### Lattice parameter a and density of crystals of space group P4/mmm that contain gold

We look at the lattice parameter a and density of 7 crystals of space group P4/mmm that contain gold. The numbers are calculated, not measured. The method is CHGNet 0.3.0, and the program is the chgnet package. The mean atomic mass is not a calculated result. It follows directly from the formula.

| crystal | a (Å) | mean atomic mass (u) | density (g/cm³) |
|---|---|---|---|
| TiAu2MoO6 | 3.988 | 63.38 | 8.52 |
| Mn2ZnAu | 3.245 | 93.06 | 9.81 |
| TaAu | 2.943 | 188.96 | 17.73 |
| AuPd | 2.932 | 151.69 | 15.04 |
| Mn2CoAu | 2.925 | 91.44 | 10.80 |
| CuAu | 2.918 | 130.26 | 14.45 |
| AuPt | 2.797 | 196.03 | 19.23 |

A larger lattice parameter a usually means a lower density in this table. The link is a tendency, not an exact one. TaAu and Mn2CoAu do not fit the tendency. TaAu has a larger lattice parameter a (2.943 Å, against 2.925 Å for Mn2CoAu). Its density is higher all the same (17.73 g/cm³, against 10.80 g/cm³). Compare TaAu with Mn2CoAu. The lattice parameter a is almost equal, 2.943 Å against 2.925 Å. The density, however, is 17.73 g/cm³ against 10.80 g/cm³.